The table below gives the densities of states near the Fermi level of 6 crystals of space group Imm2, calculated with LDA (VWN) in FLEUR. Keep in mind that the structures were not relaxed with the same method: the relaxation was done with r2SCAN. The mean atomic mass follows from the formula of each crystal and was not calculated.

\begin{tabular}{lrr}
\hline
crystal & mean atomic mass (u) & DOS within 0.2 eV of the Fermi level (states/eV per atom) \\
\hline
In2BSb3 & 101.0 & 0.08 \\
TaNbAsP & 94.9 & 0.17 \\
Ti2SeS & 51.7 & 0.22 \\
Hf2SeS & 117.0 & 0.08 \\
Nb2V2CN3 & 42.7 & 0.51 \\
ZrHf3N4 & 85.3 & 0.25 \\
\hline
\end{tabular}

Compare density of states near the Fermi level and mean atomic mass and you find that the higher the density of states near the Fermi level, the lower the mean atomic mass, in most but not all cases. ZrHf3N4 and Ti2SeS run against this: ZrHf3N4 has the higher density of states near the Fermi level (0.25 states/eV per atom against 0.22 states/eV per atom), yet its mean atomic mass is higher (85.3 u against 51.7 u).